# Table of net spin moments per atom for a set of crystals of space group Pmm2 that contain nickel

This report covers 11 crystals of space group Pmm2 that contain nickel. Their net spin moments per atom were obtained from TPSS calculations carried out in VASP 6.6.1 and are given in the following table. All calculations start from structures that had previously been relaxed with PBEsol. It should be stated that the mean atomic mass follows from the formula alone and is not a calculated quantity.

```
crystal,mean atomic mass (u),net moment per atom (μB)
CoNi6Pt,75.77,0.75
CoNi6Pd,64.69,0.75
FeCoNi6,58.37,1.04
CoNi2Pd,70.68,0.87
MnCoNiPt,91.91,1.54
FeCo2Ni,58.10,1.56
Fe5Ni4AgPt2,84.34,1.41
MnFe2Ni5Pd4,73.81,1.19
FeNiPt2,126.17,1.07
Co4Ni5Cu3,59.99,0.79
Fe3Co4Ni5,58.06,1.46
```

For MnCoNiPt and FeCo2Ni, the net spin moments per atom agree closely, at 1.54 μB and 1.56 μB, whereas the mean atomic masses, 91.91 u and 58.10 u, are clearly distinct. The values of net spin moment per atom and mean atomic mass do not appear to be related in any systematic way here. For the 6 entries that contain iron, the mean net spin moment per atom amounts to 1.29 μB, as against 0.94 μB for the remainder.